## Results for crystals that contain oxygen: band gap and mean nearest-neighbour distance

The following 7 crystals that contain oxygen were calculated with PW91 in SIESTA 5.4.2. The table gives their band gap and mean nearest-neighbour distance.

| crystal | structure | band gap (eV) | mean nearest-neighbour distance (Å) |
|---|---|---|---|
| TaNbV2O10 | Amm2 | 1.4 | 1.7830 |
| Co3Pd2PtO6 | C2/m | 0.0 | 1.9372 |
| Mg2Zn2CdO5 | R3m | 0.9 | 2.0133 |
| NaCuO | I4/mmm | 1.2 | 2.0333 |
| MgSc4ZnO8 | F-43m | 3.6 | 2.0716 |
| SrZr2PbO6 | P4/mmm | 3.0 | 2.2575 |
| Y2O3 | P-3m1 | 4.1 | 2.2826 |

As a rule, the mean nearest-neighbour distance rises as the band gap rises, although individual crystals deviate. TaNbV2O10 is an exception to this: its band gap is larger than that of Mg2Zn2CdO5 (1.4 eV against 0.9 eV), yet its mean nearest-neighbour distance is smaller (1.7830 Å against 2.0133 Å). The largest and smallest values of mean nearest-neighbour distance are found for Y2O3 (2.2826 Å) and TaNbV2O10 (1.7830 Å) respectively.